Computed maximum atomic spin moment and gap between filled and empty levels of oxygen-doped crystals

Calculations with HSE06 in VASP 6.6.1 provided the maximum atomic spin moment and gap between filled and empty levels of the 6 oxygen-doped crystals collected in the following table. Structural relaxation preceded these calculations and was performed with r2SCAN.

```
crystal,crystal structure,defect,max. spin moment of an atom (μB),gap between filled and empty levels (eV)
ScAlN2,P3m1,"O-doped, cell of 36 atoms",0.12,0.00
Al5GaN6,P31m,"O-doped, cell of 36 atoms",0.28,0.95
GeN2,Pa-3,"O-doped, cell of 24 atoms",0.56,2.08
Zn3MoN4,Pmn2_1,"O-doped, cell of 32 atoms",0.74,1.02
CaCrF4,I4/mcm,"O-doped, cell of 24 atoms",3.72,2.82
FeF3,R-3c,"O-doped, cell of 32 atoms",4.41,2.19
```

The values of the maximum atomic spin moment span the interval between 0.12 μB, found for O-doped ScAlN2, and 4.41 μB, found for O-doped FeF3. In general, the gap between filled and empty levels tends to be larger where the maximum atomic spin moment is larger. One deviation concerns O-doped Zn3MoN4 and O-doped GeN2. The maximum atomic spin moment is larger for O-doped Zn3MoN4, at 0.74 μB against 0.56 μB, but the gap between filled and empty levels of O-doped Zn3MoN4, 1.02 eV, is smaller than that of O-doped GeN2, 2.08 eV.